Crystals of space group P3m1: formation energy, volume per atom and density of states near the Fermi level

For 19 crystals of space group P3m1, we calculated formation energy, volume per atom and density of states near the Fermi level with r2SCAN, using the unnamed code. The results are given in the following table. The mean atomic mass listed in the table is not a calculated result. It follows directly from the chemical formula.

| crystal | formation energy (eV/atom) | mean atomic mass (u) | volume per atom (Å³) | DOS within 0.2 eV of the Fermi level (states/eV per atom) |
|---|---|---|---|---|
| TiAgIrRu | 0.0999 | 112 | 15.2 | 1.327 |
| Ti2CuAg | 0.0971 | 67 | 16.1 | 0.743 |
| NbMoSiC | −0.2063 | 57 | 13.2 | 0.671 |
| InAuPdSn | −0.3698 | 134 | 21.2 | 0.483 |
| ZrHf2VN4 | −1.5872 | 69 | 11.0 | 0.478 |
| Ti3NbAl2N2 | −1.1873 | 40 | 13.3 | 0.443 |
| TiCoN2 | −0.7947 | 34 | 9.7 | 0.443 |
| TaNbGe | 0.0195 | 115 | 18.2 | 0.439 |
| NbGaN2 | −0.5575 | 48 | 12.5 | 0.398 |
| TiMoSiC3 | 0.0239 | 35 | 12.1 | 0.396 |
| ZrAl2W3C2 | −0.2079 | 90 | 14.0 | 0.354 |
| NbWSi2C4 | 0.0454 | 48 | 11.8 | 0.325 |
| SnPb7 | 0.1722 | 196 | 41.1 | 0.240 |
| HfTiWC3 | −0.7241 | 74 | 10.9 | 0.237 |
| CdHgSn2S4 | −0.3076 | 85 | 26.8 | 0.185 |
| NbAlC2 | −0.1350 | 36 | 12.5 | 0.112 |
| Si2Ge3C | 0.4001 | 48 | 18.1 | 0.099 |
| In3PN2 | −0.0186 | 67 | 18.6 | 0.099 |
| Ge3Sn2C | 0.4117 | 78 | 22.4 | 0.090 |

When the crystals are compared pairwise, the one with the larger volume per atom mostly has the higher mean atomic mass too. An exception is found in Ti3NbAl2N2 and HfTiWC3. The volume per atom is 13.3 Å³ for Ti3NbAl2N2 and 10.9 Å³ for HfTiWC3, so Ti3NbAl2N2 has the larger volume per atom, while its mean atomic mass, 40 u, is lower than that of HfTiWC3, 74 u. Among these crystals, SnPb7 has the largest volume per atom (41.1 Å³), while TiCoN2 has the smallest (9.7 Å³). TaNbGe and Si2Ge3C have nearly the same volume per atom (18.2 Å³ and 18.1 Å³), but their mean atomic mass differs clearly: 115 u against 48 u.